We use UPET 0.3.1 to calculate, with PET-OMat-S, the volume per atom and formation energy of 10 crystals that contain gallium. The table collects the results. Unlike the other columns, the mean atomic mass is not a calculated result but follows from the formula.

| crystal | structure | mean atomic mass (u) | volume per atom (Å³) | formation energy (eV/atom) |
|---|---|---|---|---|
| Al4Ga3In | Pm | 54.0 | 18.970 | 0.0850 |
| Al3Ga5C6 | Pm | 35.8 | 12.250 | 0.2787 |
| Al2Ga3As5 | R3m | 63.8 | 23.705 | −0.3905 |
| AlGa4InN6 | Cm | 42.1 | 12.226 | −0.5444 |
| Ti2GaSeS2 | C2 | 51.4 | 17.066 | −0.7980 |
| Al2GaSb2N | P3m1 | 63.5 | 23.511 | 0.0824 |
| Ga2Mo3 | P4/mbm | 85.5 | 15.385 | 0.0747 |
| Al4Ga3BN8 | Pm | 27.5 | 10.452 | −0.9504 |
| AlGa2AsN2 | Imm2 | 44.9 | 14.704 | −0.4169 |
| Lu2Ga8Co | P4/mmm | 87.9 | 17.697 | −0.4443 |

Where the mean atomic mass is higher, the volume per atom tends to be larger too. Ga2Mo3 and Al4Ga3In break the tendency. The mean atomic mass is higher for Ga2Mo3 (85.5 u, against 54.0 u), while the volume per atom is smaller for Ga2Mo3 (15.385 Å³, against 18.970 Å³). Of all entries, Al2Ga3As5 shows the largest volume per atom (23.705 Å³), while Al4Ga3BN8 shows the smallest volume per atom (10.452 Å³).